## Computed effective electron mass, volume per atom, density and band gap of crystals of space group P3m1 that contain sulfur

The table lists effective electron mass, volume per atom, density and band gap for 7 crystals of space group P3m1 that contain sulfur. All values were calculated with PBEsol+D3(BJ) in GPAW 26.7.0.

| crystal | electron mass (mₑ) | volume per atom (Å³) | density (g/cm³) | band gap (eV) |
|---|---|---|---|---|
| Zn4TeSe2S | 0.12 | 22.099 | 5.4 | 0.4 |
| Zn2CdSeS2 | 0.13 | 21.365 | 5.0 | 1.3 |
| BeCdSeS | 0.16 | 19.813 | 4.9 | 1.0 |
| MgZn2SeS2 | 0.17 | 20.767 | 4.0 | 1.8 |
| Zn3BeS4 | 0.21 | 17.515 | 4.0 | 2.7 |
| CaZn2SeS2 | 0.17 | 22.862 | 3.8 | 1.7 |
| NaLiS2 | 0.45 | 18.029 | 2.2 | 1.0 |

- The largest effective electron mass belongs to NaLiS2. The smallest belongs to Zn4TeSe2S.
- The effective electron mass and the density tend to move in opposite directions.
- The tendency does not hold for Zn3BeS4 and CaZn2SeS2. Zn3BeS4 has a larger effective electron mass (0.21 mₑ vs. 0.17 mₑ). Its density is nonetheless higher (4.0 g/cm³ vs. 3.8 g/cm³).